**Crystals of space group F-43m that contain oxygen compared by effective electron mass and band gap**

Below are 12 crystals of space group F-43m that contain oxygen. Their effective electron mass and band gap were calculated using PBEsol as implemented in GPAW. The crystal structures had been relaxed beforehand with PBE.

| crystal | electron mass (mₑ) | band gap (eV) |
|---|---|---|
| MgZnIn4O8 | 0.20 | 1.387 |
| MgGa4CdO8 | 0.22 | 2.068 |
| MgZnGa4O8 | 0.24 | 2.580 |
| KNaNbSbO6 | 0.35 | 2.233 |
| ZnSO4 | 0.51 | 4.271 |
| MgSc4ZnO8 | 0.53 | 3.455 |
| BaCaYTaO6 | 0.59 | 3.301 |
| SiCO4 | 0.62 | 5.848 |
| BaSrHfTiO6 | 0.63 | 2.392 |
| ZrSiO4 | 0.67 | 4.999 |
| BaCaYPO6 | 0.91 | 4.255 |
| TiSiO4 | 3.72 | 4.002 |

The band gap generally follows the effective electron mass: where one is larger, the other is usually larger. One exception is BaSrHfTiO6, whose effective electron mass of 0.63 mₑ is larger than the 0.51 mₑ of ZnSO4, whilst its band gap, 2.392 eV, is smaller than 4.271 eV. SiCO4 has the largest band gap in the table (5.848 eV), and MgZnIn4O8 the smallest band gap (1.387 eV). SiCO4 and BaSrHfTiO6 have nearly the same effective electron mass (0.62 mₑ and 0.63 mₑ) but clearly different band gaps (5.848 eV and 2.392 eV). Splitting the table, the 3 crystals that contain silicon give a mean band gap of 4.950 eV, the remainder 2.882 eV. These calculations say nothing about whether every crystal here can be made, and some are known only on paper.